Listed are 8 crystals of space group I4_1/amd that contain oxygen together with their minimum direct gaps. The numbers come from calculations with HSEsol, run in VASP. Be aware that the structures were not relaxed with the same method. The relaxation was done earlier with PBEsol. Keep in mind that the mean atomic mass is simply worked out from the formula and is not an output of the calculations.

| crystal | minimum direct gap (eV) | mean atomic mass (u) |
|---|---|---|
| SiO2 | 8.89 | 20.0 |
| ZrO2 | 5.77 | 41.1 |
| GeO2 | 4.84 | 34.9 |
| TiO2 | 3.86 | 26.6 |
| SnO2 | 3.57 | 50.2 |
| SrCu2O2 | 3.12 | 49.3 |
| CaCu2O2 | 2.68 | 39.8 |
| BaCu2O2 | 2.57 | 59.3 |

Crystals with a higher mean atomic mass tend to have a smaller minimum direct gap, though the trend has exceptions. There are exceptions, ZrO2 among them. Its mean atomic mass (41.1 u) is higher than that of TiO2 (26.6 u), while its minimum direct gap (5.77 eV) is larger than that of TiO2 (3.86 eV). A further case is SnO2 compared with CaCu2O2: SnO2 has a higher mean atomic mass, 50.2 u against 39.8 u, but a minimum direct gap that is larger, 3.57 eV against 2.68 eV.